**Band gap and electron affinity across films with (001) faces**

The following table collects calculated values of the band gap and electron affinity for 6 films with (001) faces. Each value was obtained with LDA, as implemented in VASP.

```
crystal      crystal structure             film  band gap (eV)  electron affinity (eV)
LiF(001)             rock salt            5.9 Å           7.11                    0.87
SiO2(001)             P4_32_12           15.5 Å           3.75                    4.41
ZrHfO4(001)             P2_1/c            5.3 Å           3.50                    3.53
TiO2(001)               rutile            5.8 Å           2.72                    4.40
Si(001)                diamond  9.6 Å, H-capped           1.15                    4.02
LiBeAs(001)             P4/nmm           12.1 Å           1.08                    2.35
```

The band gap does not follow the electron affinity in any evident way.